Consider the 19 crystals that contain selenium in the table below, whose volume per atom and formation energy have been obtained from rev-vdW-DF2 calculations run in Quantum ESPRESSO 7.5.

<table>
<tr><th>crystal</th><th>volume per atom (Å³)</th><th>formation energy (eV/atom)</th></tr>
<tr><td>GeSe (zinc blende)</td><td>31.244</td><td>0.0454</td></tr>
<tr><td>Hg2SeS (Amm2)</td><td>23.691</td><td>-0.0011</td></tr>
<tr><td>Ge5Se7S3 (P3m1)</td><td>22.038</td><td>-0.1626</td></tr>
<tr><td>Ge4TeSeS2 (Pc)</td><td>23.600</td><td>-0.2508</td></tr>
<tr><td>Ge4Se3S (Pm)</td><td>22.836</td><td>-0.2710</td></tr>
<tr><td>Ge3SnSe3S (Pm)</td><td>23.877</td><td>-0.3172</td></tr>
<tr><td>PtTeSe (P-3m1)</td><td>22.826</td><td>-0.3201</td></tr>
<tr><td>Pt2Te2SeS (P3m1)</td><td>21.796</td><td>-0.3460</td></tr>
<tr><td>ZnPbSeS (P-6m2)</td><td>29.216</td><td>-0.4031</td></tr>
<tr><td>Mo4Te5SeS2 (P3m1)</td><td>22.814</td><td>-0.4274</td></tr>
<tr><td>Ga4TeSe3 (P-3m1)</td><td>26.432</td><td>-0.4798</td></tr>
<tr><td>Pb8Se7S (Amm2)</td><td>29.025</td><td>-0.5804</td></tr>
<tr><td>Ta3MoTe2Se6 (Pmm2)</td><td>22.960</td><td>-0.6250</td></tr>
<tr><td>TaNbWMoSe8 (Pmm2)</td><td>21.340</td><td>-0.7203</td></tr>
<tr><td>NbWSe4 (P-6m2)</td><td>21.314</td><td>-0.7269</td></tr>
<tr><td>Mo2Se3S (Pmn2_1)</td><td>19.910</td><td>-0.7704</td></tr>
<tr><td>Ti3Te2Se4 (P-3m1)</td><td>23.099</td><td>-1.0212</td></tr>
<tr><td>ZrTeSe (P-3m1)</td><td>27.631</td><td>-1.1317</td></tr>
<tr><td>Hf3Se5S (P31m)</td><td>24.722</td><td>-1.4284</td></tr>
</table>

In this set of crystals, knowing the volume per atom tells us little about the formation energy.